The table below lists the density and lattice parameter a of 9 crystals of space group Pa-3 that contain antimony, as calculated with PET-OMat-S in UPET 0.3.1.

\begin{tabular}{lrr}
\hline
crystal & density (g/cm³) & a (Å) \\
\hline
BaSb2 & 4.43 & 8.295 \\
AlSb & 4.50 & 7.603 \\
GaSb & 5.79 & 7.601 \\
InSb & 5.95 & 8.082 \\
ZnSb2 & 6.74 & 6.728 \\
PdSb2 & 8.20 & 6.570 \\
CoSb2 & 8.24 & 6.246 \\
AuSb2 & 9.45 & 6.764 \\
PtSb2 & 10.37 & 6.549 \\
\hline
\end{tabular}

On the whole, the crystals with the larger lattice parameter a are those with the lower density. Not every pair follows this pattern. For AuSb2 the lattice parameter a is 6.764 Å and for PdSb2 it is 6.570 Å, so AuSb2 has the larger lattice parameter a, yet the density of AuSb2, 9.45 g/cm³, is higher than the 8.20 g/cm³ of PdSb2. Of the crystals listed, BaSb2 has the largest lattice parameter a, 8.295 Å, and CoSb2 the smallest, 6.246 Å.